Density and band gap of crystals of four elements, calculated values

We report the density and band gap of 8 crystals of four elements. Each value was calculated with PBEsol, as implemented in Quantum ESPRESSO.

| crystal | structure | density (g/cm³) | band gap (eV) |
|---|---|---|---|
| Zn3Cd3SeS5 | P3m1 | 4.769 | 1.13 |
| CaHfAl2O6 | Imm2 | 6.175 | 4.22 |
| Cs2PdPt2Se4 | Fmmm | 7.009 | 0.72 |
| Ag4WMoO8 | F-43m | 7.055 | 1.65 |
| In5Cu3Sn3Sb | Amm2 | 7.442 | 0.00 |
| BaAuTeF | P4/nmm | 8.479 | 0.64 |
| TiMoPb2O6 | I4/m | 8.839 | 0.00 |
| ZrCo5RuGe6 | Cmm2 | 8.967 | 0.00 |

The highest density in the set belongs to ZrCo5RuGe6, at 8.967 g/cm³, while Zn3Cd3SeS5 has the lowest density, at 4.769 g/cm³. Where the band gap is larger, the density is usually lower. The trend does not hold for CaHfAl2O6 and Zn3Cd3SeS5. Although the band gap of CaHfAl2O6 is larger (4.22 eV compared with 1.13 eV), its density is higher, at 6.175 g/cm³ against 4.769 g/cm³.

PBEsol usually gives band gaps smaller than measured values.